Table of surface energy and mean nearest-neighbour distance for films with (110) faces that contain sulfur

I ran PET-OMat-S calculations in UPET for 9 films with (110) faces that contain sulfur, and the table gives their surface energy and mean nearest-neighbour distance.

| crystal | crystal structure | film | surface energy (J/m²) | mean nearest-neighbour distance (Å) |
|---|---|---|---|---|
| HgS(110) | zinc blende | 10.4 Å | 0.17 | 2.54 |
| ZrSeS(110) | Imma | 8.0 Å | 0.40 | 2.53 |
| ReMoTe2S2(110) | Imm2 | 15.1 Å | 0.55 | 2.49 |
| NaCr2S4(110) | P2/m | 11.9 Å | 0.36 | 2.38 |
| SnS2(110) | I-42d | 8.1 Å | 0.49 | 2.36 |
| V5S4(110) | I4/m | 12.5 Å | 0.73 | 2.35 |
| CuInS2(110) | I-42d | 3.9 Å | 0.33 | 2.32 |
| GaCuS2(110) | I-42d | 7.6 Å | 0.42 | 2.25 |
| CrS2(110) | I-42d | 9.0 Å | 0.24 | 2.13 |

In this set, V5S4(110) has the highest surface energy and HgS(110) the lowest surface energy, with values of 0.73 J/m² and 0.17 J/m². Knowing the mean nearest-neighbour distance of a crystal in this set says little about its surface energy. The mean nearest-neighbour distance hardly differs between HgS(110) (2.54 Å) and ZrSeS(110) (2.53 Å), while the surface energy does: 0.17 J/m² against 0.40 J/m².